Each row is one of 7 crystals with the rock-salt structure, with its lattice parameter a, Poisson's ratio and elastic constant C11 as calculated with LDA in SIESTA 5.4.2.

\begin{tabular}{lrrr}
\hline
crystal & a (Å) & Poisson's ratio & C11 (GPa) \\
\hline
AlN & 4.0159 & 0.1432 & 489.2 \\
ScN & 4.4331 & 0.1921 & 473.0 \\
LiCl & 4.9762 & 0.2156 & 85.2 \\
GaN & 4.2056 & 0.2177 & 411.8 \\
MgTe & 5.8864 & 0.2227 & 112.6 \\
InN & 4.6282 & 0.2456 & 302.2 \\
SnS & 5.7190 & 0.2653 & 169.7 \\
\hline
\end{tabular}

If we look down the elastic constant C11 column, AlN has the highest elastic constant C11, 489.2 GPa, while LiCl has the lowest elastic constant C11, 85.2 GPa. There's a trend here: go to a larger lattice parameter a and the elastic constant C11 tends to be lower. One exception is ScN against GaN: ScN has the larger lattice parameter a (4.4331 Å against 4.2056 Å), yet its elastic constant C11 is higher, 473.0 GPa against 411.8 GPa. Here's one grouping: 4 crystals that contain nitrogen, with a mean elastic constant C11 of 419.1 GPa, and the others, with a mean of 122.5 GPa.